VASP 6.6.1 calculations with PBE+U gave the density, volume per atom and band gap of the 11 crystals that contain copper set out in the table.

| crystal | structure | density (g/cm³) | volume per atom (Å³) | band gap (eV) |
|---|---|---|---|---|
| K2CuSb | Cmcm | 3.25 | 33.69 | 1.19 |
| NaCuCl2 | P3m1 | 2.65 | 24.66 | 2.18 |
| CuBr | zinc blende | 4.99 | 23.89 | 1.81 |
| InCuSeS | Cc | 5.08 | 23.67 | 0.32 |
| Na2LiCu3Cl6 | P31m | 2.72 | 23.19 | 2.30 |
| CaCuTeO | Pmmm | 4.46 | 23.01 | 0.00 |
| ErYCu2 | Heusler | 7.65 | 20.80 | 0.00 |
| CuAg3SO | R3m | 5.86 | 20.57 | 0.71 |
| RbHfCuN2 | P-4m2 | 6.29 | 18.77 | 0.52 |
| La2CuO4 | I4/mmm | 6.61 | 14.55 | 0.00 |
| ScGaCu2O4 | P-3m1 | 5.18 | 12.25 | 1.39 |

By and large, the density falls as the volume per atom rises. Crystals whose volume per atom is larger tend to have a density that is lower. ErYCu2 goes against this: its volume per atom is larger than that of ScGaCu2O4 (20.80 Å³ against 12.25 Å³), yet its density is higher (7.65 g/cm³ against 5.18 g/cm³). ErYCu2 takes up more volume per atom than ScGaCu2O4 but its atoms average 95.8 u against 38.2 u. The heavier atoms are what make ErYCu2 the denser crystal.